Calculated band gap, mean nearest-neighbour distance and density of crystals that contain yttrium

The following table gives the band gap, mean nearest-neighbour distance and density of 12 crystals that contain yttrium, as calculated with PBE in VASP 6.6.1.

```json
[
  {"crystal": "Y2CdS4 (I-42d)", "band gap (eV)": 1.81, "mean nearest-neighbour distance (Å)": 2.6307, "density (g/cm³)": 4.0},
  {"crystal": "Y2ZnO4 (R3m)", "band gap (eV)": 2.29, "mean nearest-neighbour distance (Å)": 2.1197, "density (g/cm³)": 4.9},
  {"crystal": "Y4Sc2InBN8 (Pm)", "band gap (eV)": 0.79, "mean nearest-neighbour distance (Å)": 2.0564, "density (g/cm³)": 5.0},
  {"crystal": "Y4AsClO4 (P2/m)", "band gap (eV)": 0.95, "mean nearest-neighbour distance (Å)": 2.3864, "density (g/cm³)": 5.0},
  {"crystal": "Y2GaBN4 (Pm)", "band gap (eV)": 1.88, "mean nearest-neighbour distance (Å)": 1.8198, "density (g/cm³)": 5.3},
  {"crystal": "YSc2InN4 (I-4m2)", "band gap (eV)": 0.78, "mean nearest-neighbour distance (Å)": 2.2637, "density (g/cm³)": 5.7},
  {"crystal": "SrYCuAgO5 (P4mm)", "band gap (eV)": 0.00, "mean nearest-neighbour distance (Å)": 2.1437, "density (g/cm³)": 5.7},
  {"crystal": "Y6WO12 (R-3)", "band gap (eV)": 3.08, "mean nearest-neighbour distance (Å)": 2.1075, "density (g/cm³)": 5.8},
  {"crystal": "YAlPd (P-62m)", "band gap (eV)": 0.00, "mean nearest-neighbour distance (Å)": 2.7871, "density (g/cm³)": 6.1},
  {"crystal": "YNbZnCo (Amm2)", "band gap (eV)": 0.00, "mean nearest-neighbour distance (Å)": 2.6152, "density (g/cm³)": 7.0},
  {"crystal": "Y2GaSn2Bi (Amm2)", "band gap (eV)": 0.00, "mean nearest-neighbour distance (Å)": 3.0380, "density (g/cm³)": 7.2},
  {"crystal": "YInAu (P-62m)", "band gap (eV)": 0.00, "mean nearest-neighbour distance (Å)": 2.9442, "density (g/cm³)": 9.5}
]
```

A mean band gap of 1.58 eV was found for the 4 crystals that contain oxygen, and one of 0.66 eV for the rest. A tendency was apparent for the density to be lower in crystals whose band gap was larger. A comparison of Y6WO12 and Y4Sc2InBN8 gave a contrary result: Y6WO12 had a larger band gap (3.08 eV, against 0.79 eV for Y4Sc2InBN8), but its density was higher (5.8 g/cm³, against 5.0 g/cm³).

Calculations with PBE generally underestimate band gaps relative to measurement.